### Worked example: density of states near the Fermi level and Fermi velocity of elemental crystals

We start from 6 elemental crystals. For each of them the table gives the density of states near the Fermi level and Fermi velocity, calculated at the r2SCAN+rVV10 level with VASP. The structures used here were not relaxed with the same method: they had been relaxed with PBE beforehand.

```
crystal   DOS within 0.2 eV of the Fermi level (states/eV per atom)  mean Fermi velocity (×10⁵ m/s)
In (bcc)                                                        0.5                          15.392
Sc (hcp)                                                        1.9                           2.378
Mo (bcc)                                                        0.6                           8.360
Ir (hcp)                                                        1.2                           5.279
Ag (fcc)                                                        0.3                          14.496
Fe (bcc)                                                        0.7                           4.434
```

Crystals with a higher density of states near the Fermi level mostly have a lower Fermi velocity, although this is a tendency rather than a strict rule. Compare In with Ag. Although In has the higher density of states near the Fermi level of the two (0.5 states/eV per atom against 0.3 states/eV per atom), its Fermi velocity of 15.392 ×10⁵ m/s is higher than the 14.496 ×10⁵ m/s of Ag. The density of states near the Fermi level ranges from 0.3 states/eV per atom for Ag to 1.9 states/eV per atom for Sc.